We consider 10 crystals that contain lead. Their mean nearest-neighbour distance, density and formation energy were computed in VASP 6.6.1 at the LDA level and are listed below. The mean atomic mass in the table was not computed. It is fixed by the chemical formula.

| crystal | structure | mean nearest-neighbour distance (Å) | density (g/cm³) | mean atomic mass (u) | formation energy (eV/atom) |
|---|---|---|---|---|---|
| Pb4Te3Se | R-3m | 3.134 | 8.6 | 161.32 | -0.403 |
| Pb3TeSe2 | P2/m | 3.055 | 8.5 | 151.19 | -0.468 |
| Mg2Pb | antifluorite | 2.923 | 5.5 | 85.27 | -0.088 |
| OsPb | P2_13 | 2.733 | 17.9 | 198.71 | 1.039 |
| SiGePb | Cm | 2.485 | 6.4 | 102.64 | 0.279 |
| Si3Pb3C2 | P3m1 | 2.323 | 6.7 | 91.23 | 1.565 |
| TiPbSeO2 | P4/mmm | 2.246 | 7.7 | 73.21 | -1.824 |
| Cd2PbO4 | spinel | 2.140 | 8.3 | 70.86 | -1.214 |
| HfTiPb2O6 | I4/m | 2.092 | 9.8 | 73.68 | -2.796 |
| Sr2TiPbO6 | Amm2 | 2.051 | 6.4 | 52.63 | -2.746 |

A trend is visible. Crystals with a larger mean nearest-neighbour distance mostly show a higher mean atomic mass. Not every pair follows this. Pb3TeSe2 has a mean nearest-neighbour distance of 3.055 Å, and OsPb one of 2.733 Å. The mean atomic mass of Pb3TeSe2 is lower, however, at 151.19 u compared with 198.71 u.